## Data set: point defects in crystals that contain selenium and their density of states near the Fermi level and distance to the site's neighbours

Below are 19 point defects in crystals that contain selenium. Their density of states near the Fermi level and distance to the site's neighbours were computed at the PBE+D3(BJ) level with GPAW 26.7.0.

```
crystal      crystal structure                                            defect  DOS within 0.4 eV of the Fermi level (states/eV per atom)  mean distance to neighbours (Å)
Nb2TeSe3                  P3m1  16.7% Sb, +1% biaxial strain in the (0001) plane                                                       0.78                             2.90
VBiSe4                   P-6m2                        Pb-doped, cell of 24 atoms                                                       0.62                             2.91
NbSeS                      R3m                                             25% P                                                       0.60                             2.44
Ta2Se                   P4/nmm                         S-doped, cell of 24 atoms                                                       0.53                             2.56
VMoSe3S                   P3m1   8.33% P, −1% biaxial strain in the (0001) plane                                                       0.47                             2.40
Hf2TeSeS2                   Pm                        Nb-doped, cell of 24 atoms                                                       0.46                             2.53
TiVSe2S2                  P3m1                                            25% Cl                                                       0.43                             2.50
NbWSe4                   P-3m1                        As-doped, cell of 36 atoms                                                       0.42                             2.59
VWSe4                    P-6m2                        Nb-doped, cell of 24 atoms                                                       0.41                             2.57
NbMoSe3S                  P3m1                        As-doped, cell of 36 atoms                                                       0.40                             2.57
HfTiTe2Se2                P3m1                        Sb-doped, cell of 24 atoms                                                       0.39                             2.84
Hf2TeSe3                 P-3m1                                           16.7% N                                                       0.39                             2.16
TaMoSe2S2                 P3m1                        Te-doped, cell of 24 atoms                                                       0.36                             2.71
TiSeS                     P3m1                                          16.7% Sb                                                       0.33                             2.92
ZrWSe2S2                  P3m1                                            25% Cl                                                       0.32                             2.61
TaWSeS3                   P3m1                         V-doped, cell of 24 atoms                                                       0.32                             2.45
Hf4Te3Se3S2               P3m1                        Bi-doped, cell of 36 atoms                                                       0.29                             2.93
TaWSe2S2                  P3m1                        Cl-doped, cell of 24 atoms                                                       0.26                             2.55
Hf3TeSe3S2                P3m1                        Sb-doped, cell of 36 atoms                                                       0.23                             2.88
```

Now we compare the density of states near the Fermi level with the distance to the site's neighbours. In this table, no clear relation between them can be seen. Of all the crystals, Nb2TeSe3 with 16.7% Sb has the highest density of states near the Fermi level, with 0.78 states/eV per atom. At the other end stands Sb-doped Hf3TeSe3S2, with 0.23 states/eV per atom. Of the crystals in the table, 4 contain niobium. Their average density of states near the Fermi level is 0.55 states/eV per atom. For the remaining crystals the average is 0.39 states/eV per atom.